Films with (10-10) faces: mean nearest-neighbour distance and surface energy

Here, 19 films with (10-10) faces are listed with their mean nearest-neighbour distance and surface energy. Each value was computed with PBEsol in GPAW.

| crystal | crystal structure | film | mean nearest-neighbour distance (Å) | surface energy (J/m²) |
|---|---|---|---|---|
| Ta2NbN3(10-10) | P-62m | 13.5 Å | 2.045 | 3.6 |
| Hf2TiN3(10-10) | P-3m1 | 8.1 Å | 2.077 | 3.0 |
| ZrTa2C3(10-10) | P-3m1 | 11.0 Å | 2.116 | 4.0 |
| Ta2GaC(10-10) | P6_3/mmc | 5.4 Å | 2.268 | 2.8 |
| Ti2Ga(10-10) | P6_3/mmc | 7.8 Å | 2.577 | 2.3 |
| Zn(10-10) | hcp | 11.3 Å | 2.586 | 0.8 |
| InAs(10-10) | wurtzite | 11.1 Å | 2.603 | 0.5 |
| Re(10-10) | hcp | 11.9 Å | 2.685 | 3.3 |
| Al5Mo(10-10) | P6_322 | 12.7 Å | 2.687 | 2.1 |
| LiYSi(10-10) | P-62m | 6.0 Å | 2.704 | 1.5 |
| Pb3SeS2(10-10) | P-3m1 | 7.3 Å | 2.730 | 0.4 |
| Pb6SeS5(10-10) | P-3m1 | 10.9 Å | 2.752 | 0.5 |
| InAg3(10-10) | P-3m1 | 5.2 Å | 2.780 | 0.7 |
| Ti(10-10) | hcp | 10.1 Å | 2.807 | 2.2 |
| GeTe(10-10) | NiAs type | 14.7 Å | 2.849 | 0.3 |
| Li5Mg(10-10) | P-62m | 13.7 Å | 3.002 | 0.6 |
| In2BiTe3(10-10) | P-3m1 | 15.3 Å | 3.032 | 0.3 |
| CsRbCl2(10-10) | P-3m1 | 8.0 Å | 3.198 | 0.2 |
| In(10-10) | hcp | 11.6 Å | 3.214 | 0.4 |

Crystals with a larger mean nearest-neighbour distance tend to have a lower surface energy. This is a general trend and not a strict rule. Comparing Ti(10-10) and InAs(10-10) shows an exception. The mean nearest-neighbour distance is larger for Ti(10-10) (2.807 Å) than for InAs(10-10) (2.603 Å). The surface energy, however, is higher for Ti(10-10) (2.2 J/m²) than for InAs(10-10) (0.5 J/m²).